This table contains 17 crystals that contain tellurium. Their elastic constant C12, minimum optical phonon frequency and elastic constant C33 were not taken from experiment but calculated with MACE-MPA-0+D3(BJ) in MACE 0.3.16.

| crystal | structure | C12 (GPa) | min. optical phonon at Γ (cm⁻¹) | C33 (GPa) |
|---|---|---|---|---|
| Sc2Te2Se | R3m | 11.55 | 57.66 | 51.00 |
| Sc2TeSe2 | R3m | 16.86 | 62.74 | 52.99 |
| GeBiTe3 | R-3 | 18.17 | 38.63 | 51.37 |
| GaTlTeSe | R3m | 23.30 | 36.71 | 37.51 |
| Li2HgSiTe4 | I-42m | 26.69 | 29.69 | 36.92 |
| Bi2TeSe | P3m1 | 28.31 | 20.64 | 53.25 |
| Cr2SiGeTe6 | R3 | 31.48 | 64.63 | 23.25 |
| Mg3Zn2CdTe6 | P3m1 | 35.08 | 18.60 | 76.12 |
| CdTe | wurtzite | 35.34 | 22.04 | 65.14 |
| CdHgTeSe | P3m1 | 38.16 | 23.74 | 64.11 |
| AlCd2CuTe4 | I-42m | 39.71 | 37.89 | 60.19 |
| MgCu2GeTe4 | I-4 | 41.45 | 45.57 | 59.48 |
| Cs2Zn3TeN2 | P6/mmm | 55.23 | -51.91 | 48.68 |
| WMo3TeS7 | P3m1 | 56.47 | 14.11 | 61.89 |
| Li2TiTeO6 | R3 | 60.78 | 194.60 | 259.12 |
| ScBiTeO2 | I4mm | 79.20 | 66.59 | 135.84 |
| TiPbTeO2 | P4/mmm | 122.99 | -441.25 | 107.21 |

From these values, no systematic dependence of the elastic constant C12 on the minimum optical phonon frequency can be identified. Negative frequencies in the table above stand for imaginary phonon frequencies, and their presence means that the structure is not stable in the form considered.